Point defects in crystals that contain nickel and their maximum shift of a host atom, defect formation energy and outward shift of the neighbours

This table covers 16 point defects in crystals that contain nickel. It gives their maximum shift of a host atom, defect formation energy and outward shift of the neighbours, calculated with SevenNet-l3i5. The program was SevenNet.

| crystal | crystal structure | defect | max. shift of a host atom (Å) | defect formation energy (eV) | mean outward shift of neighbours (Å) |
|---|---|---|---|---|---|
| CoNi4Si10 | Immm | Si vacancy (next to 1 Co and 3 Ni), cell of 29 atoms | 0.1 | 0.7 | 0.04 |
| VCoNiSi3 | R3m | Si-on-Co antisite (next to 7 Si and 1 V), cell of 36 atoms | 0.2 | 2.5 | 0.14 |
| Al5Ni2 | P6_3/mmc | Al-on-Ni antisite (12-fold site), cell of 28 atoms | 0.3 | 2.6 | 0.05 |
| Ni3PtSi4 | Pm | Ni vacancy (site 2 of 3), cell of 31 atoms | 0.3 | 1.4 | -0.05 |
| Ni5Pt3Si8 | Cm | Ni vacancy (site 4 of 4), cell of 31 atoms | 0.2 | 1.4 | -0.03 |
| NiPd | WC type | Pd vacancy, cell of 35 atoms | 0.1 | 1.5 | -0.05 |
| TiNi4Mo | F-43m | Mo-on-Ti antisite, cell of 24 atoms | 0.1 | 0.9 | -0.01 |
| Co2Ni3PtSi6 | Pm | Ni vacancy (site 2 of 3), cell of 23 atoms | 0.1 | 1.2 | 0.00 |
| Ni3Sn | P6_3/mmc | Sn vacancy, cell of 23 atoms | 0.1 | 2.6 | -0.07 |
| CoNi3Pd4 | R-3m | Pd-on-Co antisite, cell of 32 atoms | 0.1 | -0.3 | 0.07 |
| CoNi2Si6 | Immm | Co-on-Ni antisite, cell of 36 atoms | 0.0 | -0.5 | -0.02 |
| FeNi4Pd2Pt | P4mm | Fe-on-Ni antisite (next to 4 Ni, 4 Pd and 4 Pt), cell of 32 atoms | 0.1 | -0.4 | -0.03 |
| TiTaNi4 | F-43m | Ni-on-Ta antisite, cell of 24 atoms | 0.2 | 0.2 | -0.03 |
| Al5NiPt2Ru2 | P4mm | Pt vacancy (next to 8 Al, 5 Pt and 1 Ru), cell of 39 atoms | 0.1 | 1.4 | -0.04 |
| Ni2Si | antifluorite | Ni vacancy, cell of 23 atoms | 0.0 | 1.1 | -0.03 |
| HfCoNiSi2 | I-4m2 | Si-on-Co antisite, cell of 25 atoms | 0.1 | 1.6 | 0.15 |

Of all entries, the Si-on-Co antisite in HfCoNiSi2 has the largest outward shift of the neighbours: 0.15 Å. At the other end is the Sn vacancy in Ni3Sn, with -0.07 Å. Sorting by defect formation energy gives no clear order in the outward shift of the neighbours. Of the crystals listed, 6 contain cobalt. Mean outward shift of the neighbours: 0.06 Å. Mean for the remainder: -0.03 Å.